This data set holds 10 crystals of space group I4/mmm with their elastic constant C12 and elastic constant C13, all calculated with PBE using the unnamed plane-wave code.

| crystal | C12 (GPa) | C13 (GPa) |
|---|---|---|
| W2MoN3 | 337.8 | 137 |
| Sc4InN5 | 72.3 | 113 |
| Sc4AlN5 | 64.8 | 117 |
| Sc4GaN5 | 63.0 | 121 |
| Sr4Hf3O10 | 59.7 | 71 |
| Sc3Ga2N5 | 49.6 | 141 |
| SnPb6Se7 | 46.8 | 12 |
| Sn | 44.4 | 48 |
| Cs2RbF3 | 17.5 | 12 |
| Cs2HgPdI6 | 8.4 | 3 |

The highest elastic constant C12 in the table belonged to W2MoN3 (337.8 GPa), the lowest to Cs2HgPdI6 (8.4 GPa). Where the elastic constant C13 was higher, the elastic constant C12 was mostly higher too. An example that did not follow was Sc3Ga2N5 against Sc4InN5. The elastic constant C13 was 141 GPa for Sc3Ga2N5 and 113 GPa for Sc4InN5, yet the elastic constant C12 of Sc3Ga2N5 (49.6 GPa) was lower than that of Sc4InN5 (72.3 GPa). The series Sc4AlN5 64.8 GPa, Sc4GaN5 63.0 GPa, Sc4InN5 72.3 GPa differed in only one element, taken from successive rows of one group, yet its elastic constant C12 followed no single direction.